We look at 11 crystals of three elements. The table gives their minimum direct gaps. The values were calculated in VASP 6.6.1 with G0W0@PBE. The atomic positions and cells had already been relaxed with PBEsol. Unlike the other values, the mean atomic mass follows directly from the formula.

```
crystal,structure,mean atomic mass (u),minimum direct gap (eV)
NaAlO2,R-3m,20.49,7.654
CdTiO3,R3c,41.65,3.721
TiSnS4,I-4,49.14,2.537
MgZnTe2,P3m1,86.22,2.334
YNiSb,half-Heusler,89.79,1.605
Si3SnO8,C2,27.58,6.597
ScBiO3,P6_3/mmc,60.39,2.970
SiGeO4,P-42_1m,27.45,5.493
Rb2SnCl6,Fm-3m,55.82,5.027
NaHO,P2_1/m,13.33,5.874
Cs2PdI6,I4/mmm,125.96,0.904
```

Of all the crystals, NaAlO2 has the largest minimum direct gap. It is 7.654 eV. At the other end stands Cs2PdI6, with 0.904 eV. There is a trend. A higher mean atomic mass tends to go with a smaller minimum direct gap. The trend fails for NaAlO2 and NaHO. Their mean atomic mass values are 20.49 u and 13.33 u. Their minimum direct gap values are 7.654 eV and 5.874 eV. The minimum direct gap of NaAlO2 is larger, although its mean atomic mass is higher.